**Computed maximum atomic spin moment and gap between filled and empty levels across manganese-doped crystals**

All values below come from PBEsol calculations in the unnamed plane-wave code and give the maximum atomic spin moment and gap between filled and empty levels of 9 manganese-doped crystals.

```
crystal  crystal structure                                                              defect  max. spin moment of an atom (μB)  gap between filled and empty levels (eV)
GaSb           zinc blende                                          Mn-doped, cell of 32 atoms                               3.8                                      0.00
ZnO            zinc blende                                          Mn-doped, cell of 54 atoms                               3.9                                      0.00
WO3                 P6/mmm                                          Mn-doped, cell of 24 atoms                               1.0                                      0.00
Ge3N4               P6_3/m                                          Mn-doped, cell of 42 atoms                               2.3                                      0.03
Cd2TeS                P3m1  Mn-doped, +3% biaxial strain in the (0001) plane, cell of 36 atoms                               4.2                                      0.14
NiO                   R-3m                                          Mn-doped, cell of 28 atoms                               3.8                                      0.41
PbTe             rock salt                                          Mn-doped, cell of 32 atoms                               4.4                                      0.58
ZnS            zinc blende                                          Mn-doped, cell of 32 atoms                               4.1                                      1.71
MgSe           zinc blende                                          Mn-doped, cell of 54 atoms                               4.3                                      1.93
```

The largest maximum atomic spin moment belongs to Mn-doped PbTe (4.4 μB), the smallest to Mn-doped WO3 (1.0 μB). Across the table, maximum atomic spin moments and gaps between filled and empty levels mostly rise together. Not every pair follows the rule. The maximum atomic spin moment of Mn-doped ZnO is larger than that of Mn-doped Ge3N4, 3.9 μB against 2.3 μB, yet its gap between filled and empty levels, 0.00 eV, is smaller than that of Mn-doped Ge3N4, 0.03 eV.